Calculated volume per atom and minimum direct gap of crystals that contain chlorine

Here we look at 20 crystals that contain chlorine. For each one, PBE calculations in SIESTA gave the volume per atom and minimum direct gap shown in the table.

| crystal | volume per atom (Å³) | minimum direct gap (eV) |
|---|---|---|
| Ag2BrCl (P4/mmm) | 21.7 | 0.3 |
| Cs2Au2Br3Cl3 (Fmm2) | 33.9 | 0.4 |
| Rb2PtCl4 (P4/mmm) | 32.3 | 1.9 |
| K2TiCl6 (Fm-3m) | 26.4 | 2.0 |
| CsPbCl3 (cubic perovskite) | 36.8 | 2.1 |
| NaAgBrCl (R3m) | 24.7 | 2.5 |
| K2TeCl6 (Fm-3m) | 29.4 | 2.6 |
| K2YAuCl6 (Fm-3m) | 30.9 | 2.8 |
| K2LiScCl6 (Fm-3m) | 25.8 | 3.7 |
| BaHCl (P4/nmm) | 23.8 | 3.8 |
| LaClO (P4/nmm) | 20.0 | 4.2 |
| Rb2BrCl (P4/mmm) | 34.0 | 4.3 |
| K2BrCl (P4/mmm) | 30.3 | 4.3 |
| Cs2BrCl (C2/m) | 46.2 | 4.5 |
| Cs2BrCl (P4/mmm) | 38.8 | 4.6 |
| Cs2Sr2Br3Cl3 (P-4m2) | 40.3 | 4.7 |
| KClO3 (Pnma) | 18.3 | 5.2 |
| SrCl2 (fluorite) | 29.5 | 5.7 |
| BaCl2 (fluorite) | 33.5 | 5.9 |
| LiCl (rock salt) | 17.3 | 6.3 |

There is no clear tendency between volume per atom and minimum direct gap among these crystals. For K2TeCl6 the volume per atom is 29.4 Å³ and the minimum direct gap 2.6 eV. For SrCl2 these are 29.5 Å³ and 5.7 eV: nearly the same volume per atom, clearly different minimum direct gap.